For 6 films with (11-20) faces, we calculated mean nearest-neighbour distance, work function and surface energy with PBE as implemented in Quantum ESPRESSO 7.5, and the results are collected below.

| crystal | crystal structure | film | mean nearest-neighbour distance (Å) | work function (eV) | surface energy (J/m²) |
|---|---|---|---|---|---|
| Rh(11-20) | hcp | 9.5 Å | 2.6377 | 4.716 | 2.423 |
| MnAlNi(11-20) | P6_3/mmc | 4.1 Å | 2.5018 | 4.642 | 1.820 |
| VWN2(11-20) | P-6m2 | 7.1 Å | 2.0444 | 4.533 | 2.517 |
| Al3Ir(11-20) | P6_3/mmc | 6.4 Å | 2.5031 | 4.530 | 1.278 |
| NiRu(11-20) | R-3m | 7.9 Å | 2.4918 | 4.527 | 2.503 |
| Bi(11-20) | R-3m | 13.7 Å | 3.0623 | 4.050 | 0.380 |

Looking at the mean nearest-neighbour distance, Bi(11-20) sits at the top with 3.0623 Å, while VWN2(11-20) is at the bottom with 2.0444 Å. As a rule, crystals with a larger mean nearest-neighbour distance here have a lower surface energy, though not every pair follows it.

Look at Rh(11-20) and MnAlNi(11-20) to see that the rule is not strict: Rh(11-20) has a larger mean nearest-neighbour distance (2.6377 Å against 2.5018 Å), but a higher surface energy (2.423 J/m² against 1.820 J/m²). For Al3Ir(11-20) the mean nearest-neighbour distance is 2.5031 Å, for NiRu(11-20) it is 2.4918 Å, which is nearly the same. The surface energy, however, is 1.278 J/m² for Al3Ir(11-20) and 2.503 J/m² for NiRu(11-20).